## Crystals of space group C2/m that contain selenium, calculated band gaps

The band gaps of 16 crystals of space group C2/m that contain selenium were calculated with r2SCAN+D3(BJ) in GPAW and are listed below. The mean atomic mass is not a calculated result. It follows from the formula.

```
crystal,mean atomic mass (u),band gap (eV)
In3Se4,94,0.000
GaSbTeSe2,95,0.000
Ti2Sn3Se10,83,0.000
TiPt3Se8,105,0.000
ZnHgSe2,106,0.000
Hf2TiSe6,98,0.240
Bi2Sb2Te5Se,138,0.294
Hf3TiSe8,101,0.300
ZrHfSe4,98,0.683
BiSe2,122,0.973
Sc6Te7Se2,88,0.975
W2TeSe3,122,0.976
W2Se3S,106,1.042
GaSe,74,1.072
WSeS,98,1.119
AlSe,53,1.562
```

Sorting by mean atomic mass gives no clear order in the band gap. Though TiPt3Se8 and W2Se3S differ little in mean atomic mass (105 u against 106 u), their band gaps differ clearly (0.000 eV against 1.042 eV). Of the crystals, 4 contain titanium. Their mean band gap is 0.135 eV, against 0.725 eV for the others.